**Results for point defects in crystals that contain cadmium: outward shift of the neighbours and gap between filled and empty levels**

For 13 point defects in crystals that contain cadmium, the outward shift of the neighbours and gap between filled and empty levels were calculated with PBEsol using GPAW. The results are collected in the following table.

| crystal | crystal structure | defect | mean outward shift of neighbours (Å) | gap between filled and empty levels (eV) |
|---|---|---|---|---|
| Cd4TeSeS2 | R3m | Se-on-S antisite (site 2 of 2), cell of 32 atoms | 0.08 | 0.000 |
| CdCl2 | – | Cd vacancy, sheet, cell of 35 atoms | 0.14 | 0.000 |
| CdSnO3 | R32 | Sn vacancy, cell of 29 atoms | 0.21 | 0.000 |
| MgZnCd2O4 | P3m1 | Cd-on-Mg antisite, cell of 32 atoms | 0.16 | 0.016 |
| CdPb4Te4S | R3m | Te-on-Pb antisite (site 2 of 4), cell of 30 atoms | -0.03 | 0.167 |
| ZnCdTe2 | P3m1 | Cd-on-Zn antisite, cell of 36 atoms | 0.13 | 0.779 |
| Zn2Cd4Se5S | P3m1 | Se vacancy (site 3 of 5), cell of 35 atoms | -0.38 | 0.907 |
| Cd6SeS5 | P3m1 | S vacancy (site 1 of 5), cell of 35 atoms | -0.42 | 0.946 |
| ZnCdSeS | R3m | Zn-on-Cd antisite, cell of 28 atoms | -0.15 | 1.078 |
| Cd5HgS6 | Cm | S vacancy (site 3 of 6), cell of 23 atoms | -0.23 | 1.179 |
| Zn3CdSe2S2 | Cmm2 | S vacancy, cell of 31 atoms | -0.17 | 1.714 |
| Zn2BeCdS4 | P3m1 | Zn-on-Cd antisite, cell of 32 atoms | -0.14 | 1.866 |
| MgCdF4 | P4/mmm | Mg-on-Cd antisite, cell of 24 atoms | -0.10 | 3.924 |

The largest outward shift of the neighbours in the table belongs to the Sn vacancy in CdSnO3 (0.21 Å), the smallest to the S vacancy in Cd6SeS5 (-0.42 Å). As a rule, the crystals whose gap between filled and empty levels is larger are those whose outward shift of the neighbours is smaller. The tendency is not without exceptions. Not every pair follows the trend, however. The Mg-on-Cd antisite in MgCdF4 has a larger gap between filled and empty levels than the Se vacancy in Zn2Cd4Se5S, with 3.924 eV compared with 0.907 eV, but its outward shift of the neighbours of -0.10 Å is larger than the -0.38 Å of the Se vacancy in Zn2Cd4Se5S. The tendency likewise fails for the Zn-on-Cd antisite in Zn2BeCdS4 relative to the S vacancy in Cd6SeS5. With values of 1.866 eV and 0.946 eV, the gap between filled and empty levels of the Zn-on-Cd antisite in Zn2BeCdS4 is larger, whereas its outward shift of the neighbours (-0.14 Å) is larger than that of the S vacancy in Cd6SeS5 (-0.42 Å). Dividing the table into the 8 crystals that contain sulfur and the remainder gives mean outward shifts of the neighbours of -0.18 Å and 0.11 Å, respectively.